### Work function and density of states near the Fermi level of films with (001) faces

For each of 6 films with (001) faces, we calculated the work function and density of states near the Fermi level with PBE, using PySCF. All calculations start from structures previously relaxed with LDA.

| crystal | crystal structure | film | work function (eV) | DOS within 0.2 eV of the Fermi level (states/eV per atom) |
|---|---|---|---|---|
| Ag(001) | – | 12 Å, Ag at the surface | 4.2 | 0.25 |
| Ag2Au(001) | – | 12 Å, Au at the surface | 5.0 | 0.25 |
| CuAg2(001) | – | 12 Å, Cu at the surface | 4.4 | 0.28 |
| CaGe(001) | – | 8 Å, Ca at the surface | 3.3 | 0.47 |
| Ag2Pt(001) | – | 12 Å, Pt at the surface | 5.8 | 0.65 |
| W(001) | bcc | 4.7 Å | 4.2 | 1.86 |

We see no consistent pattern linking density of states near the Fermi level to work function among these crystals. The largest work function in the table, 5.8 eV, is found for Ag2Pt(001). At the other end, CaGe(001) has the smallest work function, 3.3 eV.